The table lists the band gap and mean nearest-neighbour distance of 7 crystals of space group I-4m2, calculated with optB88-vdW in SIESTA.

```json
[
  {"crystal": "PbBi2Te4", "band gap (eV)": 0.00, "mean nearest-neighbour distance (Å)": 3.177},
  {"crystal": "AlGa2Sb3", "band gap (eV)": 0.00, "mean nearest-neighbour distance (Å)": 2.708},
  {"crystal": "Zn5SeS4", "band gap (eV)": 1.81, "mean nearest-neighbour distance (Å)": 2.384},
  {"crystal": "LaTaO4", "band gap (eV)": 2.18, "mean nearest-neighbour distance (Å)": 2.051},
  {"crystal": "ScGa2N3", "band gap (eV)": 1.75, "mean nearest-neighbour distance (Å)": 2.014},
  {"crystal": "TiSnO4", "band gap (eV)": 2.24, "mean nearest-neighbour distance (Å)": 2.005},
  {"crystal": "HfTiO4", "band gap (eV)": 2.17, "mean nearest-neighbour distance (Å)": 1.995}
]
```

The mean nearest-neighbour distance broadly decreases as the band gap increases across the table. The trend does not hold for Zn5SeS4 relative to ScGa2N3. The band gap is larger for Zn5SeS4 (1.81 eV) than for ScGa2N3 (1.75 eV), while the mean nearest-neighbour distance is larger for Zn5SeS4 (2.384 Å) than for ScGa2N3 (2.014 Å). A mean band gap of 2.20 eV is found for the 3 crystals that contain oxygen, compared with 0.89 eV for all others.